The table holds calculated effective electron mass, effective hole mass and density. It covers 10 crystals of space group R3m. The calculations used PBE in VASP. Mean atomic mass comes from the chemical formula alone, not from the calculations.

| crystal | electron mass (mₑ) | mean atomic mass (u) | hole mass (mₑ) | density (g/cm³) |
|---|---|---|---|---|
| Ga2AsP | 0.057 | 61 | 0.12 | 4.6 |
| Zn2Cd2Te3Se | 0.059 | 102 | 0.17 | 5.4 |
| Mg2Zn3Se2S3 | 0.169 | 50 | 0.43 | 3.6 |
| AlAuAsBr | 0.156 | 95 | 0.29 | 5.9 |
| Mg3Cd4Se5S2 | 0.135 | 70 | 0.35 | 4.2 |
| SiSn | 0.124 | 73 | 0.07 | 4.4 |
| Ga5In2P7 | 0.081 | 57 | 0.21 | 4.2 |
| LiYTe2 | 2.268 | 88 | 1.06 | 3.9 |
| Sr2ZrHfO6 | 0.641 | 54 | 1.35 | 6.2 |
| Ga2In3AsP4 | 0.035 | 68 | 0.09 | 4.6 |

Of all entries, LiYTe2 has the largest effective electron mass: 2.268 mₑ. At the other end is Ga2In3AsP4, with 0.035 mₑ. There is a positive tendency. Where the effective hole mass is larger, the effective electron mass is mostly larger too. Compare Ga2AsP and SiSn. The effective hole mass of Ga2AsP is larger: 0.12 mₑ against 0.07 mₑ. But its effective electron mass is smaller: 0.057 mₑ against 0.124 mₑ.